# Computed data for films that contain aluminium: surface energy and ionisation energy

All values in the table were calculated with PBEsol in VASP 6.6.1 and give the surface energy and ionisation energy of 19 films that contain aluminium.

```
crystal             crystal structure    film  surface energy (J/m²)  ionisation energy (eV)
YAlInN3(11-20)                   P3m1   6.5 Å                    1.7                    3.95
Al4GaAs5(100)                     I-4   4.5 Å                    1.3                    4.66
AlGaPN(11-20)                     R3m   8.6 Å                    0.4                    4.69
YAlO3(11-20)                     P3m1   8.3 Å                    1.1                    4.73
Al2GaSb3(11-20)                  P3m1  10.9 Å                    0.6                    4.74
Al2InSb3(11-20)                  P3m1   6.7 Å                    0.6                    4.84
AlGa4As5(100)                    Imm2   8.1 Å                    0.7                    5.05
Al2GaIn2As5(11-20)                R3m   6.2 Å                    0.7                    5.13
AlBN2(11-20)                     P3m1   8.6 Å                    1.1                    5.17
AlIn3As2P2(010)                    Cm   6.2 Å                    0.7                    5.18
VAlC2(10-10)                   P6_3mc   5.7 Å                    1.7                    5.22
AlGa2As3(010)                    Imm2   6.0 Å                    0.7                    5.23
AlGaIn3P5(010)                     Cm   6.0 Å                    0.8                    5.36
AlGaB2N4(010)                      Cm   5.7 Å                    1.3                    5.41
Al2GaInP4(11-20)                  R3m   9.8 Å                    0.8                    5.49
AlCdAsSe(11-20)                   R3m   8.2 Å                    0.5                    5.63
LiAlO2(11-20)                    R-3m   5.6 Å                    2.1                    5.94
ScAlO3(11-20)                     R3c   5.1 Å                    1.5                    6.48
AlGaO3(001)                      C2/m   5.6 Å                    0.9                    6.70
```

The ionisation energy is highest for AlGaO3(001) (6.70 eV) and lowest for YAlInN3(11-20) (3.95 eV). Across the table, the ionisation energy gives no clear indication of the surface energy.